**Table of calculated formation energy, density of states near the Fermi level and net spin moment per atom: crystals that contain copper**

The table reports formation energy, density of states near the Fermi level and net spin moment per atom for 11 crystals that contain copper. These values were not measured but calculated, with r2SCAN in GPAW.

```json
[
  {"crystal": "CoCu8 (I4/mmm)", "formation energy (eV/atom)": 0.0497, "DOS within 0.2 eV of the Fermi level (states/eV per atom)": 0.317, "net moment per atom (μB)": 0.2},
  {"crystal": "FeCu2 (fluorite)", "formation energy (eV/atom)": 0.6620, "DOS within 0.2 eV of the Fermi level (states/eV per atom)": 0.732, "net moment per atom (μB)": 1.1},
  {"crystal": "Al5CoNi3Cu (P4mm)", "formation energy (eV/atom)": -0.5682, "DOS within 0.2 eV of the Fermi level (states/eV per atom)": 0.330, "net moment per atom (μB)": 0.1},
  {"crystal": "CuF (I4/mmm)", "formation energy (eV/atom)": -1.0014, "DOS within 0.2 eV of the Fermi level (states/eV per atom)": 0.466, "net moment per atom (μB)": 0.0},
  {"crystal": "In2CuGeO6 (P-6m2)", "formation energy (eV/atom)": -1.4283, "DOS within 0.2 eV of the Fermi level (states/eV per atom)": 0.081, "net moment per atom (μB)": 0.1},
  {"crystal": "CuRu2Sn (Heusler)", "formation energy (eV/atom)": 0.1277, "DOS within 0.2 eV of the Fermi level (states/eV per atom)": 0.965, "net moment per atom (μB)": 0.4},
  {"crystal": "Ti2Ta2Cu5Ag (P4mm)", "formation energy (eV/atom)": 0.0410, "DOS within 0.2 eV of the Fermi level (states/eV per atom)": 0.588, "net moment per atom (μB)": 0.1},
  {"crystal": "TiCuMo (half-Heusler)", "formation energy (eV/atom)": 0.9286, "DOS within 0.2 eV of the Fermi level (states/eV per atom)": 0.377, "net moment per atom (μB)": 1.0},
  {"crystal": "Ti2Cu5AgMo2 (P4mm)", "formation energy (eV/atom)": 0.0717, "DOS within 0.2 eV of the Fermi level (states/eV per atom)": 0.432, "net moment per atom (μB)": 0.1},
  {"crystal": "Ti2Cu3 (I4/mmm)", "formation energy (eV/atom)": -0.1020, "DOS within 0.2 eV of the Fermi level (states/eV per atom)": 0.534, "net moment per atom (μB)": 0.3},
  {"crystal": "CoCu3 (P6_3/mmc)", "formation energy (eV/atom)": 0.1823, "DOS within 0.2 eV of the Fermi level (states/eV per atom)": 0.665, "net moment per atom (μB)": 0.4}
]
```

In most cases, the net spin moment per atom is larger where the formation energy is higher. The tendency does not hold for Ti2Cu5AgMo2 and Ti2Cu3. With a formation energy of 0.0717 eV/atom, Ti2Cu5AgMo2 exceeds Ti2Cu3 (-0.1020 eV/atom), but its net spin moment per atom, 0.1 μB, is smaller than that of Ti2Cu3, 0.3 μB. The largest net spin moment per atom in the table is found for FeCu2 (1.1 μB), and the smallest net spin moment per atom for CuF (0.0 μB).